Using VASP with PBE, I obtained the gap between filled and empty levels and defect formation energy of 10 oxygen vacancies, listed in the table below.

\begin{tabular}{lrrrr}
\hline
crystal & crystal structure & defect & gap between filled and empty levels (eV) & defect formation energy (eV) \\
\hline
NbO2 & I4\_1/a & O vacancy (site 1 of 2), cell of 23 atoms & 0.00 & 5.80 \\
SrMn2O4 & I4\_1/a & O vacancy (site 2 of 2), cell of 27 atoms & 0.55 & 3.66 \\
Ta3NbO10 & Pm & O vacancy (site 3 of 10), cell of 27 atoms & 0.56 & 5.58 \\
YTaO4 & P2/c & O vacancy (3-fold site), cell of 23 atoms & 1.07 & 6.52 \\
Mg2Zn3O5 & R3m & O vacancy (site 4 of 5), cell of 29 atoms & 1.08 & 4.24 \\
Ba2AlSbO6 & P4/mmm & O vacancy (next to 1 Al and 1 Sb), cell of 29 atoms & 1.20 & 2.54 \\
SiGeSn2O8 & Cmmm & O vacancy (next to 1 Si), cell of 23 atoms & 1.34 & 3.38 \\
Be2Al3GaO8 & Pm & O vacancy (site 5 of 8), cell of 41 atoms & 2.04 & 6.21 \\
ScAlGa6O12 & P1 & O vacancy (site 3 of 12), cell of 39 atoms & 2.42 & 3.79 \\
B3BiO6 & C2 & O vacancy (site 2 of 3), cell of 29 atoms & 2.84 & 4.68 \\
\hline
\end{tabular}

The O vacancy in B3BiO6 has the largest gap between filled and empty levels in the table, at 2.84 eV, while the smallest gap between filled and empty levels, 0.00 eV, belongs to the O vacancy in NbO2. For these crystals, knowing the gap between filled and empty levels says little about the defect formation energy. The 3 crystals that contain aluminium have a mean gap between filled and empty levels of 1.89 eV, compared with 1.06 eV for the others. For the O vacancy in YTaO4 and the O vacancy in Mg2Zn3O5 I obtain nearly equal gaps between filled and empty levels (1.07 eV and 1.08 eV) but distinctly different defect formation energies, namely 6.52 eV and 4.24 eV.